The band gap, formation energy and mean nearest-neighbour distance of 10 crystals that contain barium were calculated with HSE06, using the unnamed code, and are collected in the table.

| crystal | band gap (eV) | formation energy (eV/atom) | mean nearest-neighbour distance (Å) |
|---|---|---|---|
| Ba2TaAsO6 (Fm-3m) | 3.4 | -2.4948 | 2.19 |
| Ba3HfTi2O9 (P-3m1) | 3.7 | -3.3010 | 2.16 |
| BaZnO2 (Cmcm) | 3.9 | -2.0893 | 2.18 |
| Ba2Na4SrCaBi4 (C2/m) | 0.5 | -0.8217 | 3.23 |
| BaSr3Sb2O (I4mm) | 1.4 | -1.7248 | 2.91 |
| BaCa3Sb2O (I4mm) | 1.4 | -1.7548 | 2.78 |
| Ba4CdO5 (I4/m) | 3.5 | -2.1971 | 2.54 |
| BaCa7Pb16 (Pm) | 0.0 | -0.3812 | 3.22 |
| BaAlGaO4 (P6_3) | 5.3 | -2.7283 | 1.92 |
| Ba3SrO8 (Immm) | 3.9 | -1.8974 | 1.86 |

Crystals with a higher formation energy mostly have a smaller band gap. Compare Ba3SrO8 with Ba2TaAsO6: the formation energy is -1.8974 eV/atom and -2.4948 eV/atom respectively, so Ba3SrO8 has the higher formation energy, yet its band gap is larger (3.9 eV against 3.4 eV). Crystals that contain calcium (3 of them) have an average formation energy of -0.9859 eV/atom, and the others one of -2.3475 eV/atom.